Table of volume per atom, band gap and formation energy for crystals that contain sodium

Calculations with PBE in SIESTA yield the volume per atom, band gap and formation energy for 17 crystals that contain sodium. These values make up the table.

| crystal | volume per atom (Å³) | band gap (eV) | formation energy (eV/atom) |
|---|---|---|---|
| NaCu4Bi2 (R-3m) | 20.7 | 0.0 | 0.06 |
| NaSn2 (Fd-3m) | 30.9 | 0.0 | 0.03 |
| Na8InAg3Pb4 (P-6m2) | 29.1 | 0.0 | −0.06 |
| NaGaCd2 (F-43m) | 21.9 | 0.0 | −0.09 |
| NaAu3 (Fm-3m) | 18.8 | 0.0 | −0.13 |
| NaCuO (half-Heusler) | 12.9 | 0.0 | −0.50 |
| Na4H3F (Pm-3m) | 13.8 | 3.8 | −0.90 |
| Na5In3O4 (C2/m) | 18.9 | 0.0 | −0.91 |
| Na2SeO4 (Fddd) | 14.7 | 2.8 | −1.26 |
| Na4RhO4 (I4/m) | 14.0 | 0.5 | −1.26 |
| NaLiSn4O6 (P-3m1) | 15.8 | 0.0 | −1.28 |
| NaLiO (half-Heusler) | 12.0 | 2.9 | −1.44 |
| Na6BiSbO8 (P2) | 13.4 | 0.9 | −1.56 |
| Na2MnCl4 (Pbam) | 23.4 | 2.2 | −1.64 |
| NaLiNbO2 (Cm) | 13.0 | 0.0 | −1.70 |
| Na2SO4 (Fddd) | 13.1 | 4.9 | −1.86 |
| NaScSi2O6 (C2/c) | 11.7 | 5.0 | −2.88 |

The volume per atom and the formation energy mostly rise together in this table. Na2MnCl4 and NaCuO form an exception. The volume per atom of Na2MnCl4 (23.4 Å³) is larger than that of NaCuO (12.9 Å³). Even so, the formation energy of Na2MnCl4 (−1.64 eV/atom) is lower than that of NaCuO (−0.50 eV/atom). PBE usually gives band gaps that are smaller than measured.